**Table of mean nearest-neighbour distance and maximum zone-centre phonon frequency without LO shift for a set of crystals of space group P3m1**

For this screening we calculated the mean nearest-neighbour distance and maximum zone-centre phonon frequency without LO shift of 14 crystals of space group P3m1 using PET-OMat-S as implemented in UPET 0.3.1, and the results are collected in the table.

| crystal | mean nearest-neighbour distance (Å) | max. phonon at Γ, no LO shift (cm⁻¹) |
|---|---|---|
| NaBiTe2 | 2.98 | 165.0 |
| ZrHfSiSe6 | 2.66 | 227.5 |
| In2NiAu | 2.69 | 209.3 |
| K3NaPb8 | 3.49 | 104.2 |
| Hg6Te2SeS3 | 2.66 | 249.6 |
| Ta2Si6Ge7C | 2.33 | 692.0 |
| Ga2InAsN2 | 2.07 | 598.4 |
| Cs5Ag3 | 3.65 | 82.3 |
| VWC2 | 1.98 | 648.3 |
| ZnCdPbSe3 | 2.65 | 188.8 |
| CuAu3Pd | 2.64 | 193.3 |
| Al2B2PN3 | 1.71 | 1067.6 |
| Ge13Sn3 | 2.54 | 262.5 |
| Zn6Te3Se2S | 2.51 | 292.9 |

At the top of the range, the mean nearest-neighbour distance of Cs5Ag3 is largest, at 3.65 Å. At the bottom sits Al2B2PN3, with 1.71 Å. Sorting the table by maximum zone-centre phonon frequency without LO shift shows that the mean nearest-neighbour distance mostly goes the other way, so a higher maximum zone-centre phonon frequency without LO shift tends to go with a smaller mean nearest-neighbour distance.

Compare Hg6Te2SeS3 with CuAu3Pd: the maximum zone-centre phonon frequency without LO shift is higher for Hg6Te2SeS3 (249.6 cm⁻¹ against 193.3 cm⁻¹), while the mean nearest-neighbour distance is larger (2.66 Å against 2.64 Å). The same happens with In2NiAu and ZnCdPbSe3. Although In2NiAu has the higher maximum zone-centre phonon frequency without LO shift of the two (209.3 cm⁻¹ versus 188.8 cm⁻¹), its mean nearest-neighbour distance is larger, with 2.69 Å for In2NiAu against 2.65 Å for ZnCdPbSe3.